Linear thermal expansion coefficient at 300 K, effective electron mass and elastic constant C11 across crystals that contain fluorine

What the table holds is the linear thermal expansion coefficient at 300 K, effective electron mass and elastic constant C11 of 12 crystals that contain fluorine, and every value comes from a PBEsol calculation run in VASP.

| crystal | linear thermal expansion at 300 K (×10⁻⁶/K) | electron mass (mₑ) | C11 (GPa) |
|---|---|---|---|
| SrZnPF (P4/nmm) | 16 | 0.25 | 144.3 |
| BaAgTeF (P4/nmm) | 21 | 0.25 | 93.5 |
| HgF2 (fluorite) | 22 | 0.26 | 152.5 |
| CsRbF2 (P4/mmm) | 37 | 0.42 | 50.4 |
| PbClF (P4/nmm) | 28 | 0.42 | 88.5 |
| BaIF (P4/nmm) | 25 | 0.46 | 61.0 |
| SrF2 (fluorite) | 18 | 0.51 | 125.5 |
| BaSrF4 (P4/mmm) | 18 | 0.54 | 103.7 |
| CaF2 (fluorite) | 18 | 0.55 | 166.0 |
| NaF (rock salt) | 32 | 0.56 | 105.9 |
| KHF2 (I4/mcm) | 47 | 0.56 | 52.3 |
| Rb2NaRhF6 (Fm-3m) | 27 | 1.84 | 90.5 |

On the whole, elastic constant C11 and linear thermal expansion coefficient at 300 K pull in opposite directions, in the sense that crystals whose elastic constant C11 is higher mostly have a smaller linear thermal expansion coefficient at 300 K. One exception is HgF2 against BaSrF4: HgF2 has the higher elastic constant C11 (152.5 GPa against 103.7 GPa), yet its linear thermal expansion coefficient at 300 K is larger, 22 ×10⁻⁶/K against 18 ×10⁻⁶/K.

A further pair goes against the trend. Comparing NaF with BaIF, the elastic constant C11 is 105.9 GPa against 61.0 GPa, so NaF has the higher elastic constant C11, while its linear thermal expansion coefficient at 300 K comes out larger: 32 ×10⁻⁶/K against 25 ×10⁻⁶/K. Nothing in the table has an elastic constant C11 above that of CaF2, 166.0 GPa, or below that of CsRbF2, 50.4 GPa. Whether all of these crystals can be made is not something these calculations show, and some are known only on paper.